Band gap and volume per atom of crystals of space group Cm

Calculations with PBEsol in Quantum ESPRESSO 7.5 gave the band gap and volume per atom listed here for 11 crystals of space group Cm.

```json
[
  {"crystal": "MgGe2SnN4", "band gap (eV)": 0.8, "volume per atom (Å³)": 13.3},
  {"crystal": "Zn4TeS3", "band gap (eV)": 0.8, "volume per atom (Å³)": 21.2},
  {"crystal": "TaNbCN", "band gap (eV)": 0.0, "volume per atom (Å³)": 10.7},
  {"crystal": "CdPbTe2", "band gap (eV)": 0.0, "volume per atom (Å³)": 30.0},
  {"crystal": "YAl2InN4", "band gap (eV)": 1.5, "volume per atom (Å³)": 13.4},
  {"crystal": "Zr2HfTi3N6", "band gap (eV)": 0.0, "volume per atom (Å³)": 10.5},
  {"crystal": "La3Al3N2O6", "band gap (eV)": 2.4, "volume per atom (Å³)": 15.0},
  {"crystal": "Cs2Ge2Br3Cl3", "band gap (eV)": 0.7, "volume per atom (Å³)": 31.9},
  {"crystal": "Al2B2PN3", "band gap (eV)": 0.0, "volume per atom (Å³)": 11.2},
  {"crystal": "CdPbSe2", "band gap (eV)": 0.4, "volume per atom (Å³)": 25.2},
  {"crystal": "CdPbS2", "band gap (eV)": 0.8, "volume per atom (Å³)": 22.5}
]
```

The largest volume per atom in the table belongs to Cs2Ge2Br3Cl3, at 31.9 Å³, and the smallest to Zr2HfTi3N6, at 10.5 Å³. Sorting the crystals by volume per atom reveals no clear pattern in the band gap. The volume per atom increases steadily in the series CdPbS2 22.5 Å³, CdPbSe2 25.2 Å³, CdPbTe2 30.0 Å³. The mean volume per atom is 12.3 Å³ for the 6 crystals that contain nitrogen and 26.2 Å³ for the others.